Table of computed Poisson's ratio and elastic constant C44 for crystals that contain titanium

For 7 crystals that contain titanium, the Poisson's ratio and elastic constant C44 given here were obtained from calculations with SevenNet-0, performed in SevenNet.

| crystal | Poisson's ratio | C44 (GPa) |
|---|---|---|
| HfTi4N4 (I4/m) | 0.29 | 95 |
| Ti2Cu3Ag (P3m1) | 0.45 | 29 |
| TiPt3 (Cu3Au type) | 0.39 | 64 |
| TiPtGe (half-Heusler) | 0.43 | 27 |
| Sc2TiBiO6 (R3) | 0.34 | 49 |
| TiAl3 (Cu3Au type) | 0.45 | 6 |
| Ti5NbN6 (P-3m1) | 0.31 | 184 |

- The table shows a tendency for the elastic constant C44 to decrease as the Poisson's ratio increases, such that crystals with a higher Poisson's ratio mostly have a lower elastic constant C44.
- Ti2Cu3Ag and TiPtGe do not follow the tendency. The Poisson's ratio is 0.45 for Ti2Cu3Ag and 0.43 for TiPtGe, so higher for Ti2Cu3Ag, while the elastic constant C44 of Ti2Cu3Ag (29 GPa) is higher than that of TiPtGe (27 GPa).
- The elastic constant C44 ranges from 6 GPa for TiAl3 to 184 GPa for Ti5NbN6.